All values of distance to the site's neighbours, density of states near the Fermi level and change in volume per atom in this table come from r2SCAN calculations performed with VASP 6.6.1 on 13 point defects in crystals that contain aluminium.

```
crystal    crystal structure                      defect  mean distance to neighbours (Å)  DOS within 0.4 eV of the Fermi level (states/eV per atom)  change in volume (%)
AlIr               CsCl type                    12.5% Pb                           2.7132                                                       0.55                 5.754
Al5W3                   Pmmm                      20% Cd                           2.8905                                                       0.58                 5.363
AlRu               CsCl type  Pd-doped, cell of 32 atoms                           2.5994                                                       0.76                 0.654
LiAl2Pd              Heusler  Mn-doped, cell of 32 atoms                           2.5471                                                       0.24                -0.732
Al3Ir               P6_3/mmc                      25% Pt                           2.6861                                                       0.15                 0.313
AlB3Sb2P2               Cmm2  Ge-doped, cell of 32 atoms                           2.5431                                                       0.10                 3.264
NbAl10Mo                 R-3                     2.5% Zn                           2.8016                                                       0.24                -0.024
ZrAl3                 I4/mmm                    16.7% Ga                           2.9270                                                       0.25                -0.426
AlCu               NiAs type                    5.56% Au                           2.7235                                                       0.21                 1.579
Al2InPN2                P3m1                       25% C                           2.0857                                                       0.19                 1.200
Al2Cu              CdI2 type                    5.56% Zn                           2.7388                                                       0.26                -0.309
AlNi               CsCl type                    12.5% Zn                           2.4954                                                       0.46                -0.104
Al2Ni              CdI2 type                    5.56% Cd                           2.6210                                                       0.41                 1.924
```

Within this set, the density of states near the Fermi level does not follow the distance to the site's neighbours in any obvious way. A similar distance to the site's neighbours does not guarantee a similar density of states near the Fermi level: Pd-doped AlRu and Al2Ni with 5.56% Cd have 2.5994 Å and 2.6210 Å, respectively, but 0.76 states/eV per atom and 0.41 states/eV per atom.